# Minimum optical phonon frequency and minimum direct gap of crystals that contain silicon

Here are 10 crystals that contain silicon. For each one the table gives the minimum optical phonon frequency and minimum direct gap. These are calculated values, from PBEsol runs in the unnamed plane-wave code.

| crystal | min. optical phonon at Γ (cm⁻¹) | minimum direct gap (eV) |
|---|---|---|
| MgAu2SiSe3S (Cm) | -39 | 0.38 |
| Ag2SiTe3 (Cmc2_1) | 23 | 0.52 |
| Ca3SiS (P3m1) | 70 | 0.74 |
| TiSiO4 (Cmmm) | 81 | 1.08 |
| SiGe3Sn2N8 (Cm) | 125 | 1.13 |
| TiSi3O8 (C2/m) | 124 | 1.74 |
| HfSi7C8 (Pm) | 91 | 1.83 |
| TiSi4GeN8 (Pm) | 124 | 2.22 |
| ZnSiO3 (R-3) | 141 | 4.11 |
| MgSiN2 (Pna2_1) | 212 | 4.46 |

On the whole, a crystal with a higher minimum optical phonon frequency also has a larger minimum direct gap. This is a tendency, not a law. SiGe3Sn2N8 is an exception. Its minimum optical phonon frequency is higher than that of HfSi7C8 (125 cm⁻¹ against 91 cm⁻¹). Yet its minimum direct gap is smaller: 1.13 eV against 1.83 eV. MgSiN2 has the largest minimum direct gap in the table, at 4.46 eV. MgAu2SiSe3S has the smallest minimum direct gap, at 0.38 eV. A word on the signs. The table lists imaginary frequencies as negative numbers. Any such value shows that this form of the structure is not stable. Whether each crystal can be made is not shown by these calculations. Some exist only on paper.